## On the formation energy, mean nearest-neighbour distance, density of states near the Fermi level and band gap of crystals that contain tin

The table that follows gives calculated values of formation energy, mean nearest-neighbour distance, density of states near the Fermi level and band gap for 8 crystals that contain tin. All calculations were run in the unnamed code with r2SCAN+rVV10.

| crystal | structure | formation energy (eV/atom) | mean nearest-neighbour distance (Å) | DOS within 0.2 eV of the Fermi level (states/eV per atom) | band gap (eV) |
|---|---|---|---|---|---|
| ZnSnN2 | P-6m2 | 0.6791 | 1.98 | 0.2 | 0.0 |
| Sn2CS2 | I4/mmm | 0.4593 | 2.40 | 0.3 | 0.0 |
| AuSnSb | Pmn2_1 | -0.1026 | 2.72 | 0.4 | 0.0 |
| VSnSe4 | P-3m1 | -0.5795 | 2.61 | 0.4 | 0.0 |
| TiSnTe4 | P3m1 | -0.4530 | 2.86 | 0.4 | 0.0 |
| InCu4Sn2Sb | I4/mmm | 0.2390 | 2.67 | 0.4 | 0.0 |
| SnC | WC type | 1.5916 | 2.43 | 0.4 | 0.0 |
| Ni4AgSn2Sb | I4/mmm | 0.2431 | 2.55 | 0.6 | 0.0 |

Crystals with a larger mean nearest-neighbour distance tend to have a lower formation energy. A comparison of AuSnSb with VSnSe4 runs the other way. With 2.72 Å against 2.61 Å, the mean nearest-neighbour distance of AuSnSb is larger, while its formation energy, -0.1026 eV/atom against -0.5795 eV/atom, is higher. No crystal in the table exceeds SnC in formation energy (1.5916 eV/atom), and none falls below VSnSe4 (-0.5795 eV/atom). Consider Sn2CS2 and SnC. Their mean nearest-neighbour distance is practically the same, 2.40 Å against 2.43 Å, but their formation energy is not, at 0.4593 eV/atom against 1.5916 eV/atom.